For 18 crystals of space group I4/mmm, we calculated the Fermi velocity and density of states near the Fermi level with LDA in FLEUR MaX-R8.1, and the results are collected below. Before these calculations, all structures had been relaxed using PBEsol. The column for mean atomic mass is derived from the formula alone and is not a calculated result.

```
crystal,mean Fermi velocity (×10⁵ m/s),mean atomic mass (u),DOS within 0.2 eV of the Fermi level (states/eV per atom)
ZrH2,4.52,31.1,0.19
Ti2AlPt,3.34,79.4,1.19
TiSi2,4.25,34.7,0.78
Sn,14.98,118.7,0.56
Ga3Au,12.41,101.5,0.39
TaSi2,7.59,79.0,0.28
Cr2Tl,2.93,102.8,0.94
NbAl2,4.38,49.0,0.74
ZrGa3,7.24,75.1,0.28
Zr2Pd,4.25,96.3,0.68
TiGa3,5.49,64.3,0.36
TiMo2,5.11,79.9,0.75
Pt2Si,10.55,139.4,0.25
NiMo2,2.01,83.5,1.46
In,15.04,114.8,0.44
TaMo2,7.98,124.3,0.43
AlCo2Pt,2.27,85.0,1.17
Hg,11.56,200.6,0.24
```

Broadly speaking, crystals whose Fermi velocity is higher mostly have a lower density of states near the Fermi level. Comparing Sn and ZrH2 shows an exception. The Fermi velocity is higher for Sn (14.98 ×10⁵ m/s) than for ZrH2 (4.52 ×10⁵ m/s). The density of states near the Fermi level, however, is higher for Sn (0.56 states/eV per atom) than for ZrH2 (0.19 states/eV per atom).

Another counter-example: although In has a higher Fermi velocity than TaSi2 (15.04 ×10⁵ m/s and 7.59 ×10⁵ m/s respectively), its density of states near the Fermi level is higher, at 0.44 states/eV per atom compared with 0.28 states/eV per atom. In this set, ZrH2 has the lowest density of states near the Fermi level, at 0.19 states/eV per atom, and NiMo2 the highest density of states near the Fermi level, at 1.46 states/eV per atom. Averaged over the 3 entries that contain aluminium, the density of states near the Fermi level comes to 1.03 states/eV per atom, against 0.54 states/eV per atom for the remaining crystals.